**Computed Fermi velocity and density of crystals that contain palladium**

The Fermi velocity and density shown here for 11 crystals that contain palladium were obtained by calculation, with SCAN as the method and GPAW as the program.

```json
[
  {"crystal": "AlInPd (half-Heusler)", "mean Fermi velocity (×10⁵ m/s)": 12.1, "density (g/cm³)": 7.2},
  {"crystal": "Li2InPd (F-43m)", "mean Fermi velocity (×10⁵ m/s)": 9.4, "density (g/cm³)": 6.2},
  {"crystal": "Li2GaPd (F-43m)", "mean Fermi velocity (×10⁵ m/s)": 9.1, "density (g/cm³)": 5.8},
  {"crystal": "Li2AlPd (F-43m)", "mean Fermi velocity (×10⁵ m/s)": 8.9, "density (g/cm³)": 4.5},
  {"crystal": "Li2PdSb (F-43m)", "mean Fermi velocity (×10⁵ m/s)": 8.5, "density (g/cm³)": 6.5},
  {"crystal": "PdSb (NiAs type)", "mean Fermi velocity (×10⁵ m/s)": 8.0, "density (g/cm³)": 9.3},
  {"crystal": "MgPd (CsCl type)", "mean Fermi velocity (×10⁵ m/s)": 8.0, "density (g/cm³)": 7.0},
  {"crystal": "LaPd3 (Cu3Au type)", "mean Fermi velocity (×10⁵ m/s)": 7.9, "density (g/cm³)": 10.3},
  {"crystal": "BePd (CsCl type)", "mean Fermi velocity (×10⁵ m/s)": 6.2, "density (g/cm³)": 8.7},
  {"crystal": "ScPd3 (Cu3Au type)", "mean Fermi velocity (×10⁵ m/s)": 4.0, "density (g/cm³)": 9.7},
  {"crystal": "VPd3 (Cu3Au type)", "mean Fermi velocity (×10⁵ m/s)": 3.1, "density (g/cm³)": 10.6}
]
```

On the whole, crystals with a higher Fermi velocity have a lower density, though there are exceptions. AlInPd does not fit this tendency: its Fermi velocity is higher than that of Li2AlPd (12.1 ×10⁵ m/s against 8.9 ×10⁵ m/s), yet its density is higher (7.2 g/cm³ against 4.5 g/cm³).